## Carbon vacancies: maximum shift of a host atom and outward shift of the neighbours

This table holds calculated values for 13 carbon vacancies. It gives their maximum shift of a host atom and outward shift of the neighbours. LDA in GPAW was used.

| crystal | crystal structure | defect | max. shift of a host atom (Å) | mean outward shift of neighbours (Å) |
|---|---|---|---|---|
| C | I4/mmm | C vacancy, cell of 31 atoms | 0.16 | 0.12 |
| TiTaNbC3 | I4mm | C vacancy (next to 1 Nb, 4 Ta and 1 Ti), cell of 29 atoms | 0.09 | 0.08 |
| HfC | rock salt | C vacancy, cell of 31 atoms | 0.07 | 0.07 |
| Hf2InC | P6_3/mmc | C vacancy, cell of 31 atoms | 0.06 | 0.06 |
| GeC7 | P-43m | C vacancy (next to 4 C), cell of 31 atoms | 0.29 | 0.05 |
| SiC | zinc blende | C vacancy, cell of 53 atoms | 0.02 | 0.02 |
| Si4GeC | Imm2 | C vacancy, cell of 29 atoms | 0.32 | 0.00 |
| TiC | zinc blende | C vacancy, cell of 31 atoms | 0.04 | −0.02 |
| NbSiC2 | P6_3mc | C vacancy (next to 1 Nb and 3 Si), cell of 31 atoms | 0.32 | −0.10 |
| Si2GeC | Cm | C vacancy (site 1 of 3), cell of 35 atoms | 1.19 | −0.20 |
| Si2Ge3C | P3m1 | C vacancy, cell of 23 atoms | 1.34 | −0.24 |
| Ge3C | P3m1 | C vacancy, cell of 35 atoms | 1.50 | −0.25 |
| NaAlH2CO5 | Imma | C vacancy, cell of 39 atoms | 1.40 | −0.43 |

The maximum shift of a host atom is largest for the C vacancy in Ge3C (1.50 Å) and smallest for the C vacancy in SiC (0.02 Å). Crystals with a larger maximum shift of a host atom mostly have a smaller outward shift of the neighbours. One exception is the C vacancy in C. It has a larger maximum shift of a host atom than the C vacancy in SiC (0.16 Å against 0.02 Å), but a larger outward shift of the neighbours (0.12 Å against 0.02 Å). Compare also the C vacancy in TiTaNbC3 with the C vacancy in TiC. The C vacancy in TiTaNbC3 has the larger maximum shift of a host atom of the two (0.09 Å and 0.04 Å). Even so, the outward shift of the neighbours of the C vacancy in TiTaNbC3 is larger: 0.08 Å, against −0.02 Å for the C vacancy in TiC. Split the table into the 5 crystals that contain germanium and the rest. The mean maximum shift of a host atom is 0.93 Å for the first group and 0.27 Å for the second.